### Sheets that contain tin: work function, density of states near the Fermi level and mean nearest-neighbour distance

Here are work function, density of states near the Fermi level and mean nearest-neighbour distance for 14 sheets that contain tin. The calculations used PBE and were carried out in GPAW.

| crystal | work function (eV) | DOS within 0.2 eV of the Fermi level (states/eV per atom) | mean nearest-neighbour distance (Å) |
|---|---|---|---|
| TiSnPTe2 | 4.81 | 0.5 | 2.71 |
| NbSnSe2S2 | 5.52 | 0.5 | 2.57 |
| VSnSe2S2 | 5.68 | 0.5 | 2.49 |
| SnTe2 | 5.17 | 0.5 | 2.97 |
| NbSnSe3S | 5.30 | 0.4 | 2.55 |
| In4GeSnTe8 | 5.04 | 0.3 | 2.94 |
| TaSnTe4 | 4.95 | 0.3 | 2.83 |
| V2SnS6 | 5.89 | 0.7 | 2.42 |
| GeSn2Te6 | 5.10 | 0.7 | 2.87 |
| VSnS4 | 6.03 | 0.4 | 2.43 |
| VSnSe3S | 5.50 | 0.5 | 2.48 |
| ZrTaSnSe6 | 5.47 | 0.3 | 2.64 |
| Zr2PtSnTe8 | 4.89 | 0.4 | 2.81 |
| NbSnTe4 | 5.01 | 0.3 | 2.84 |

The work function ranges from 4.81 eV for TiSnPTe2 to 6.03 eV for VSnS4. A larger work function tends to go with a smaller mean nearest-neighbour distance. SnTe2 and TiSnPTe2 are one exception to this. The work function of SnTe2 is larger (5.17 eV against 4.81 eV). Its mean nearest-neighbour distance is larger (2.97 Å against 2.71 Å). The 4 crystals that contain vanadium have a mean work function of 5.78 eV. The others have a mean of 5.13 eV.